A table of crystals of space group Imm2 with their minimum direct gap, mean nearest-neighbour distance and density

Below are 6 crystals of space group Imm2. Their minimum direct gap, mean nearest-neighbour distance and density come from TM calculations carried out in VASP. Unlike the other columns, the mean atomic mass comes directly from the formula, not from the calculations.

```
crystal,minimum direct gap (eV),mean nearest-neighbour distance (Å),density (g/cm³),mean atomic mass (u)
Al2GaAs2P,1.71,2.388,3.878,50.75
Al2GaSb2P,0.71,2.462,4.299,66.36
AlGa2N3,2.45,1.907,5.198,34.74
Li2SnTe3,0.76,2.701,4.540,85.90
AlB2N3,3.26,1.615,3.462,15.10
Li2SiTe3,0.36,2.558,4.128,70.79
```

The minimum direct gap and the mean atomic mass tend to move in opposite directions: a larger minimum direct gap usually means a lower mean atomic mass. Li2SnTe3 and Al2GaSb2P go against this tendency: Li2SnTe3 has the larger minimum direct gap (0.76 eV against 0.71 eV), yet its mean atomic mass, 85.90 u, is higher than that of Al2GaSb2P, 66.36 u. Among these crystals, Li2SiTe3 has the smallest minimum direct gap, 0.36 eV, while that of AlB2N3 is largest, 3.26 eV.